The mean nearest-neighbour distance and surface energy shown here for 16 films with (110) faces come from MACE-MPA-0 calculations run in MACE.

| crystal | crystal structure | film | mean nearest-neighbour distance (Å) | surface energy (J/m²) |
|---|---|---|---|---|
| Fe2CoNi(110) | Pmmm | 8.2 Å | 2.464 | 2.1 |
| ZrTiC2(110) | P4/mmm | 6.8 Å | 2.216 | 2.1 |
| BaB6(110) | Pm-3m | 15.0 Å | 1.919 | 1.9 |
| ScRu(110) | CsCl type | 13.6 Å | 2.719 | 1.8 |
| TiNiGe(110) | half-Heusler | 5.9 Å | 2.367 | 1.8 |
| CoNiPt2(110) | Pmmm | 8.6 Å | 2.587 | 1.8 |
| CuPd(110) | CsCl type | 12.8 Å | 2.607 | 1.3 |
| RuO2(110) | rutile | 9.5 Å | 1.950 | 1.1 |
| ScAlAg2(110) | Heusler | 9.2 Å | 2.853 | 1.1 |
| Al2CoAg(110) | P4mm | 9.0 Å | 2.476 | 1.0 |
| LaSb(110) | rock salt | 11.4 Å | 3.218 | 0.9 |
| NaCl(110) | rock salt | 9.9 Å | 2.798 | 0.4 |
| GaBi(110) | zinc blende | 9.0 Å | 2.743 | 0.3 |
| NaBi(110) | P4/mmm | 12.0 Å | 3.363 | 0.3 |
| CdTe(110) | zinc blende | 14.0 Å | 2.834 | 0.2 |
| CdSnSe2(110) | P4/mmm | 11.6 Å | 2.807 | 0.2 |

Mean nearest-neighbour distance and surface energy tend to move in opposite directions here: a higher surface energy mostly comes with a smaller mean nearest-neighbour distance. Compared with GaBi(110), ScAlAg2(110) has the higher surface energy (1.1 J/m² against 0.3 J/m²), yet its mean nearest-neighbour distance, at 2.853 Å against 2.743 Å, is larger. Similarly, the surface energy of ScRu(110) (1.8 J/m²) is higher than that of RuO2(110) (1.1 J/m²), and yet the mean nearest-neighbour distance of ScRu(110), 2.719 Å, is larger than the 1.950 Å of RuO2(110). The 3 crystals that contain nickel have a mean surface energy of 1.9 J/m², the others one of 1.0 J/m².